Table of films that contain tungsten with mean nearest-neighbour distance and surface energy

The table lists 9 films that contain tungsten. For each crystal it gives the mean nearest-neighbour distance and surface energy. All values were calculated with PET-OMAD-S in UPET 0.3.1.

```
crystal        crystal structure    film  mean nearest-neighbour distance (Å)  surface energy (J/m²)
TaW(110)                    Cmme   6.6 Å                                2.631                  3.288
NbW2Mo(010)                 Imm2   9.1 Å                                2.680                  3.072
W3Si4Ge2(100)               C2/m  17.9 Å                                2.526                  2.648
Ta4WC5(100)                 I4/m   7.1 Å                                2.094                  2.214
WMo4(010)                   Fmmm   4.4 Å                                2.572                  2.978
NbWO4(010)                  Cmmm   7.1 Å                                1.955                  1.088
Ta2W2Mo3(110)               C2/m   8.7 Å                                2.634                  3.376
CaWO4(001)                I4_1/a  11.5 Å                                1.889                  0.486
WAs(10-10)              wurtzite   5.2 Å                                2.510                  0.946
```

Ta2W2Mo3(110) has the highest surface energy in the table, at 3.376 J/m². CaWO4(001) has the lowest, at 0.486 J/m². Crystals with a higher surface energy mostly have a larger mean nearest-neighbour distance as well. This is a tendency, not a strict rule. An exception: TaW(110) has a surface energy of 3.288 J/m², above the 3.072 J/m² of NbW2Mo(010). Its mean nearest-neighbour distance, 2.631 Å, is smaller than the 2.680 Å of NbW2Mo(010).